The calculations used r2SCAN as implemented in GPAW. They were carried out for 12 crystals that contain copper. The table gives the resulting formation energy, mean nearest-neighbour distance and density. Unlike the other columns, the mean atomic mass is fixed by the formula.

| crystal | structure | mean atomic mass (u) | formation energy (eV/atom) | mean nearest-neighbour distance (Å) | density (g/cm³) |
|---|---|---|---|---|---|
| Cu2Ru | antifluorite | 76.1 | 0.858 | 2.4692 | 8.173 |
| CuAg | R-3m | 85.7 | 0.139 | 2.7122 | 9.720 |
| Cu3Ag | Cu3Au type | 74.6 | 0.090 | 2.6425 | 9.497 |
| Cu5AgSn2 | Pmm2 | 82.9 | 0.053 | 2.6538 | 9.186 |
| Cu5Sn | R32 | 72.7 | 0.040 | 2.6108 | 9.125 |
| Cu2GeSnP4 | I-4 | 55.3 | -0.064 | 2.3047 | 4.622 |
| CuPd | CsCl type | 85.0 | -0.128 | 2.5886 | 10.569 |
| Cu3Se2 | P4mm | 69.7 | -0.136 | 2.4469 | 6.856 |
| Cu2TeS | I-42d | 71.7 | -0.183 | 2.3159 | 5.720 |
| TlCuSe2 | I-42d | 106.5 | -0.312 | 2.4901 | 6.878 |
| Zr5CuSn3 | P6_3/mcm | 97.3 | -0.606 | 2.8353 | 7.659 |
| LuCuS2 | P3m1 | 75.7 | -1.584 | 2.3855 | 6.472 |

In most pairs of crystals, the one with the larger mean nearest-neighbour distance also has the higher density. Zr5CuSn3 and CuPd go against this tendency. Zr5CuSn3 has the larger mean nearest-neighbour distance, 2.8353 Å against 2.5886 Å. Yet its density is lower, 7.659 g/cm³ against 10.569 g/cm³.